### Computed maximum shift of a host atom and outward shift of the neighbours for a set of sulfur vacancies

This section turns to 7 sulfur vacancies, whose maximum shift of a host atom and outward shift of the neighbours were computed with Stillinger-Weber as implemented in LAMMPS 22 Jul 2025 and are listed in the table that follows.

| crystal | crystal structure | defect | max. shift of a host atom (Å) | mean outward shift of neighbours (Å) |
|---|---|---|---|---|
| Zn3Cd2Te2S3 | R3m | S vacancy (site 2 of 3), cell of 29 atoms | 0.015 | 0.01 |
| Zn7Te4S3 | Imm2 | S vacancy (site 2 of 2), cell of 27 atoms | 0.144 | 0.09 |
| Cd6SeS5 | Cm | S vacancy (site 2 of 5), cell of 35 atoms | 0.039 | 0.02 |
| CdS | zinc blende | S vacancy, cell of 31 atoms | 0.000 | 0.00 |
| ZnCd3S4 | P-42m | S vacancy, −0.5% biaxial strain in the (001) plane, cell of 31 atoms | 0.089 | -0.02 |
| Zn2CdHgS4 | Cm | S vacancy (next to 3 Cd and 1 Zn), +1% biaxial strain in the (10-10) plane, cell of 31 atoms | 0.069 | -0.02 |
| Cd5HgS6 | Cm | S vacancy (site 3 of 6), cell of 23 atoms | 0.003 | 0.00 |

The outward shift of the neighbours offers little guidance as to the maximum shift of a host atom here, since the two show no clear connection across the table.